Below are 18 films with (010) faces with their density of states near the Fermi level and work function, as calculated using GPAW with local orbitals with PBEsol.

| crystal | crystal structure | film | DOS within 0.2 eV of the Fermi level (states/eV per atom) | work function (eV) |
|---|---|---|---|---|
| Pt2SiGe(010) | P2_1/m | 5.5 Å | 0.45 | 4.87 |
| RuWP2(010) | Pmn2_1 | 17.4 Å | 0.60 | 4.86 |
| Ta2WMo(010) | Immm | 4.6 Å | 1.22 | 4.76 |
| Ta2AsP(010) | Imm2 | 5.1 Å | 0.91 | 4.63 |
| Nb2AsP(010) | Imm2 | 8.5 Å | 0.73 | 4.62 |
| FeCoB2(010) | Pmc2_1 | 7.8 Å | 0.78 | 4.57 |
| BiSb3Te6(010) | Cm | 6.4 Å | 0.40 | 4.54 |
| TiVSi4(010) | Amm2 | 8.6 Å | 0.55 | 4.48 |
| Ge2Sn3Pb(010) | Imm2 | 6.7 Å | 0.34 | 4.45 |
| WSiGe(010) | Cm | 6.9 Å | 0.67 | 4.45 |
| TaW2Si4Ge2(010) | Cm | 6.9 Å | 0.68 | 4.38 |
| In2SbAs(010) | Cm | 8.5 Å | 0.43 | 4.34 |
| Co5Ir(010) | Cmmm | 5.3 Å | 1.78 | 4.33 |
| Co2P(010) | Pnma | 3.5 Å | 1.76 | 4.30 |
| GaAlSb2(010) | Cm | 11.0 Å | 0.37 | 4.23 |
| ZrHfIn2(010) | P2_1/m | 10.2 Å | 0.77 | 3.91 |
| PbBi(010) | P2_1/m | 9.0 Å | 0.42 | 3.88 |
| In2TlPb3(010) | – | 10 Å, Tl at the surface | 0.50 | 3.74 |

The largest work function in the table belongs to Pt2SiGe(010) (4.87 eV), the smallest to In2TlPb3(010) (3.74 eV). In this set, knowing the work function of a crystal says little about its density of states near the Fermi level. Similar work function does not guarantee similar density of states near the Fermi level: In2SbAs(010) (4.34 eV, 0.43 states/eV per atom) and Co5Ir(010) (4.33 eV, 1.78 states/eV per atom) are a case in point.